# Net spin moment per atom and density of states near the Fermi level across crystals of three elements

Here are 13 crystals of three elements with their net spin moment per atom and density of states near the Fermi level. These values come from WC calculations run in FLEUR. The crystal structures were relaxed beforehand with PBEsol, not with the method used for these values.

<table>
<tr><th>crystal</th><th>structure</th><th>net moment per atom (μB)</th><th>DOS within 0.2 eV of the Fermi level (states/eV per atom)</th></tr>
<tr><td>CoCu2Sn</td><td>P4mm</td><td>0.187</td><td>0.60</td></tr>
<tr><td>TiNbO4</td><td>P4/mmm</td><td>0.162</td><td>0.62</td></tr>
<tr><td>FeRu2Si</td><td>Heusler</td><td>0.924</td><td>0.72</td></tr>
<tr><td>LaCoO3</td><td>Imma</td><td>0.242</td><td>0.73</td></tr>
<tr><td>Co3MoGe4</td><td>R3</td><td>0.086</td><td>0.82</td></tr>
<tr><td>FeCo4Ni3</td><td>P-4m2</td><td>1.375</td><td>0.84</td></tr>
<tr><td>CoCu4Ag</td><td>R-3m</td><td>0.265</td><td>0.93</td></tr>
<tr><td>CoPtB</td><td>Fmmm</td><td>0.351</td><td>0.97</td></tr>
<tr><td>Co3Cu2Ru</td><td>Pmmm</td><td>0.869</td><td>1.09</td></tr>
<tr><td>Zr2FePd3</td><td>R-3m</td><td>0.259</td><td>1.10</td></tr>
<tr><td>Fe2CoPt</td><td>Pmmm</td><td>1.784</td><td>1.13</td></tr>
<tr><td>FeCoNi</td><td>I4mm</td><td>1.580</td><td>1.14</td></tr>
<tr><td>GdMgFe4</td><td>F-43m</td><td>2.337</td><td>1.17</td></tr>
</table>

Of all the entries, Co3MoGe4 has the smallest net spin moment per atom (0.086 μB), while GdMgFe4 has the largest (2.337 μB). Net spin moment per atom and density of states near the Fermi level broadly move in the same direction in this set: a larger net spin moment per atom tends to come with a higher density of states near the Fermi level. FeRu2Si and Zr2FePd3 go against the trend. The net spin moment per atom is larger for FeRu2Si (0.924 μB versus 0.259 μB), but the density of states near the Fermi level of FeRu2Si (0.72 states/eV per atom) is lower than that of Zr2FePd3 (1.10 states/eV per atom).